# Table of gap between filled and empty levels and outward shift of the neighbours for point defects in crystals that contain zirconium

Calculations with PBEsol in VASP gave the gap between filled and empty levels and outward shift of the neighbours shown below for 15 point defects in crystals that contain zirconium.

```json
[
  {"crystal": "ZrSi3O8", "crystal structure": "Cmmm", "defect": "O vacancy (next to 3 Si), cell of 23 atoms", "gap between filled and empty levels (eV)": 1.129, "mean outward shift of neighbours (Å)": 0.03},
  {"crystal": "Zr3Si3N8", "crystal structure": "R3", "defect": "Zr vacancy, cell of 27 atoms", "gap between filled and empty levels (eV)": 0.000, "mean outward shift of neighbours (Å)": 0.05},
  {"crystal": "Zr3TiO8", "crystal structure": "I-42m", "defect": "Ti-on-Zr antisite (4-fold site), cell of 24 atoms", "gap between filled and empty levels (eV)": 3.090, "mean outward shift of neighbours (Å)": -0.18},
  {"crystal": "ZrS2", "crystal structure": "–", "defect": "S vacancy, sheet, cell of 35 atoms", "gap between filled and empty levels (eV)": 0.000, "mean outward shift of neighbours (Å)": 0.39},
  {"crystal": "ZrTiO4", "crystal structure": "Pmc2_1", "defect": "O vacancy (next to 2 Zr), cell of 23 atoms", "gap between filled and empty levels (eV)": 0.091, "mean outward shift of neighbours (Å)": -0.13},
  {"crystal": "ZrMnO3", "crystal structure": "R3c", "defect": "Mn vacancy, cell of 39 atoms", "gap between filled and empty levels (eV)": 0.366, "mean outward shift of neighbours (Å)": 0.18},
  {"crystal": "Ba3Zr2HfO9", "crystal structure": "Cmmm", "defect": "Hf-on-Zr antisite, cell of 30 atoms", "gap between filled and empty levels (eV)": 3.263, "mean outward shift of neighbours (Å)": -0.01},
  {"crystal": "ZrO2", "crystal structure": "Pnma", "defect": "O vacancy (2-fold site), cell of 23 atoms", "gap between filled and empty levels (eV)": 1.113, "mean outward shift of neighbours (Å)": -0.09},
  {"crystal": "ZrTiPb2O6", "crystal structure": "P4mm", "defect": "O vacancy (next to 1 Ti), cell of 29 atoms", "gap between filled and empty levels (eV)": 0.000, "mean outward shift of neighbours (Å)": 0.21},
  {"crystal": "Zr2HfSiO8", "crystal structure": "I-4", "defect": "O vacancy (4-fold site), cell of 23 atoms", "gap between filled and empty levels (eV)": 2.152, "mean outward shift of neighbours (Å)": -0.22},
  {"crystal": "Zr2Sn2Se3S5", "crystal structure": "Cm", "defect": "Se-on-Sn antisite (next to 4 S and 2 Se), cell of 24 atoms", "gap between filled and empty levels (eV)": 0.029, "mean outward shift of neighbours (Å)": -0.08},
  {"crystal": "ZrSi3GeSnN8", "crystal structure": "R3m", "defect": "Ge-on-Si antisite, cell of 28 atoms", "gap between filled and empty levels (eV)": 1.092, "mean outward shift of neighbours (Å)": 0.07},
  {"crystal": "Sr2ZrTiO6", "crystal structure": "I4/m", "defect": "O vacancy (6-fold site), cell of 29 atoms", "gap between filled and empty levels (eV)": 0.000, "mean outward shift of neighbours (Å)": 0.06},
  {"crystal": "ZrHf2TiO8", "crystal structure": "Pm", "defect": "Ti-on-Hf antisite (site 2 of 2), cell of 24 atoms", "gap between filled and empty levels (eV)": 2.862, "mean outward shift of neighbours (Å)": -0.04},
  {"crystal": "ZrTi3O8", "crystal structure": "C222", "defect": "Ti vacancy (site 2 of 2), cell of 35 atoms", "gap between filled and empty levels (eV)": 0.000, "mean outward shift of neighbours (Å)": 0.23}
]
```

The S vacancy in ZrS2 has the largest outward shift of the neighbours in the table, 0.39 Å, and the O vacancy in Zr2HfSiO8 the smallest, -0.22 Å. Sorting by gap between filled and empty levels shows a tendency: a larger gap between filled and empty levels is usually paired with a smaller outward shift of the neighbours. The tendency does not hold for the O vacancy in ZrSi3O8 and the O vacancy in ZrTiO4. Although the O vacancy in ZrSi3O8 has the larger gap between filled and empty levels, 1.129 eV against 0.091 eV, its outward shift of the neighbours of 0.03 Å is larger than the -0.13 Å of the O vacancy in ZrTiO4.